Calculations with PBE in VASP gave the density, formation energy and volume per atom of 9 crystals that contain germanium. These values are collected in the table. The mean atomic mass is not a calculated result. It follows from the formula. PBE usually places volumes a little above measurement. The densities end up a little too low.

| crystal | density (g/cm³) | formation energy (eV/atom) | mean atomic mass (u) | volume per atom (Å³) |
|---|---|---|---|---|
| Ge3Sn (R3m) | 5.14 | 0.045 | 84.15 | 27.19 |
| Si4GeSn4C3 (Cm) | 4.95 | 0.454 | 57.99 | 19.47 |
| PtRuSiGe (Pmc2_1) | 10.88 | −0.509 | 99.22 | 15.15 |
| PdW3Si3Ge2 (Fmm2) | 11.10 | 0.028 | 98.61 | 14.75 |
| Fe3WMo2Ge2 (Pmm2) | 10.27 | 0.100 | 86.07 | 13.92 |
| Si5Ge3C4 (Pm) | 4.09 | 0.533 | 33.86 | 13.75 |
| Ni2SiGe (P2_1/c) | 6.97 | −0.400 | 54.53 | 12.99 |
| Mg2WGeO6 (R3) | 5.83 | −2.145 | 40.11 | 11.43 |
| TiGeO4 (Pmmm) | 4.98 | −2.319 | 30.75 | 10.26 |

Ge3Sn has the largest volume per atom in the table, at 27.19 Å³. TiGeO4 has the smallest, at 10.26 Å³. In most pairs of crystals, the one with the larger volume per atom also has the higher mean atomic mass.

Check Ge3Sn and PtRuSiGe for yourself. Ge3Sn has the larger volume per atom (27.19 Å³, against 15.15 Å³ for PtRuSiGe), yet its mean atomic mass (84.15 u) is lower than that of PtRuSiGe (99.22 u). The volume per atom is almost equal for Fe3WMo2Ge2 (13.92 Å³) and Si5Ge3C4 (13.75 Å³). The mean atomic mass is not: 86.07 u for Fe3WMo2Ge2, 33.86 u for Si5Ge3C4.